For 11 crystals of four elements, the mean nearest-neighbour distance, formation energy and effective electron mass were calculated with r2SCAN+D3(BJ) in VASP 6.6.1. The results are listed in the table below. The mean atomic mass follows from the formula of each crystal and therefore does not depend on the calculations.

| crystal | mean atomic mass (u) | mean nearest-neighbour distance (Å) | formation energy (eV/atom) | electron mass (mₑ) |
|---|---|---|---|---|
| TiN2O6F2 (P-3m1) | 19.1 | 1.403 | -0.8633 | 0.96 |
| ZrSn2Se3S3 (Cm) | 73.5 | 2.601 | -0.8659 | 0.76 |
| GeSn3Se4S4 (P-3m1) | 72.7 | 2.598 | -0.4005 | 0.61 |
| WMo3Se2S6 (Pmm2) | 68.5 | 2.419 | -0.9581 | 0.56 |
| ZrSn3Se2S6 (C2/m) | 66.5 | 2.592 | -0.7974 | 0.54 |
| K2ZnH2Br2 (P4/mmm) | 43.6 | 2.459 | -0.9322 | 0.53 |
| K2CdH2Br2 (P4/mmm) | 50.3 | 2.583 | -0.9946 | 0.49 |
| CuBiSCl2 (Cmcm) | 75.1 | 2.543 | -0.7733 | 0.46 |
| HfPtSe2S2 (Pm) | 99.3 | 2.473 | -1.0231 | 0.42 |
| BiSbTe2Se (Pm) | 133.0 | 2.921 | -0.2491 | 0.17 |
| Ga2In2TeSe3 (P3m1) | 91.7 | 2.598 | -0.5797 | 0.13 |

As a rule, a higher mean atomic mass goes with a smaller effective electron mass, though not in every case. Compare ZrSn2Se3S3 (mean atomic mass 73.5 u, effective electron mass 0.76 mₑ) with K2ZnH2Br2 (mean atomic mass 43.6 u, effective electron mass 0.53 mₑ). The mean atomic mass is higher for ZrSn2Se3S3, but the effective electron mass is larger, contrary to the tendency. The effective electron mass ranges from 0.13 mₑ for Ga2In2TeSe3 to 0.96 mₑ for TiN2O6F2.